Mean nearest-neighbour distance and surface energy calculated for films with (100) faces

For 6 films with (100) faces we calculated the mean nearest-neighbour distance and surface energy with PET-OMat-S, using UPET 0.3.1. The results are collected in the table below.

| crystal | crystal structure | film | mean nearest-neighbour distance (Å) | surface energy (J/m²) |
|---|---|---|---|---|
| NiPdSiGe(100) | Pmn2_1 | 10.1 Å | 2.3554 | 1.20 |
| FeNi3(100) | Pmmn | 6.0 Å | 2.4666 | 2.08 |
| TiTaSi2(100) | Cmmm | 3.6 Å | 2.5543 | 1.89 |
| Al2CoNi(100) | Pmma | 8.1 Å | 2.4339 | 1.71 |
| RhGe(100) | Pnma | 5.7 Å | 2.4603 | 1.79 |
| FeCo2Ni(100) | I-4m2 | 5.2 Å | 2.4642 | 2.55 |

The largest mean nearest-neighbour distance in the table is that of TiTaSi2(100) (2.5543 Å), and the smallest is that of NiPdSiGe(100) (2.3554 Å). Crystals with a higher surface energy generally have a larger mean nearest-neighbour distance as well. FeCo2Ni(100) and TiTaSi2(100) depart from this pattern: with 2.55 J/m² against 1.89 J/m², FeCo2Ni(100) has the higher surface energy, yet its mean nearest-neighbour distance of 2.4642 Å is smaller than the 2.5543 Å found for TiTaSi2(100).